The table lists the Young's modulus, transverse speed of sound and volume per atom of 11 crystals of space group P2/m that contain copper, calculated with SevenNet-l3i5 in SevenNet 0.13.0.

| crystal | Young's modulus (GPa) | transverse speed of sound (km/s) | volume per atom (Å³) |
|---|---|---|---|
| Co3Ni2Cu3 | 194.11 | 2.8 | 11.1 |
| Co4NiCu2Pt | 192.52 | 2.6 | 11.9 |
| AlGaCu2O4 | 165.00 | 3.3 | 10.8 |
| CuAgAu2Sn4 | 44.53 | 1.3 | 22.7 |
| Co2CuPt | 176.94 | 2.3 | 12.5 |
| AlInCu2O4 | 141.56 | 3.0 | 12.1 |
| Mg4GaCuO6 | 185.55 | 4.0 | 9.9 |
| CoCuAu2Sn4 | 56.55 | 1.4 | 20.7 |
| Co3Cu5 | 160.51 | 2.6 | 11.4 |
| Co3Ni4Cu | 233.67 | 3.1 | 10.9 |
| Co2NiCu | 206.52 | 3.0 | 11.2 |

Among these crystals, the volume per atom is largest for CuAgAu2Sn4 (22.7 Å³) and smallest for Mg4GaCuO6 (9.9 Å³). Ordered by volume per atom, the crystals fall roughly into the reverse order of transverse speed of sound. The trend does not hold for AlInCu2O4 relative to Co3Cu5. The volume per atom is larger for AlInCu2O4 (12.1 Å³) than for Co3Cu5 (11.4 Å³), while the transverse speed of sound is higher for AlInCu2O4 (3.0 km/s) than for Co3Cu5 (2.6 km/s).